# Computed minimum direct gap and ionisation energy, films with (100) faces

This table gives calculated minimum direct gap and ionisation energy of 8 films with (100) faces. The calculations were done with rev-vdW-DF2 in CP2K. Structure relaxation had been done beforehand with PBEsol.

```
crystal        crystal structure    film  minimum direct gap (eV)  ionisation energy (eV)
In5As4P(100)                 I-4  19.1 Å                      0.6                     4.5
LiBiTeSe(100)             Pmn2_1   8.9 Å                      0.7                     5.0
MgScSe2I(100)              I-4m2   8.5 Å                      0.7                     5.3
BaAl2Te4(100)               I422  16.9 Å                      1.7                     5.4
HfO2(100)               P4_2/nmc   5.4 Å                      2.6                     4.9
SrTiO3(100)               I4/mcm   5.5 Å                      3.1                     5.8
PbBrF(100)                P4/nmm   8.3 Å                      3.4                     6.6
ZrHfO4(100)                 Pmmn   3.6 Å                      3.7                     6.4
```

No crystal in the table exceeds the ionisation energy of PbBrF(100), 6.6 eV, and none falls below that of In5As4P(100), 4.5 eV. Minimum direct gap and ionisation energy mostly change together, with larger minimum direct gaps going along with higher ionisation energies. HfO2(100) and MgScSe2I(100) go against this. HfO2(100) has the larger minimum direct gap (2.6 eV against 0.7 eV), yet its ionisation energy, 4.9 eV, is lower than that of MgScSe2I(100), 5.3 eV.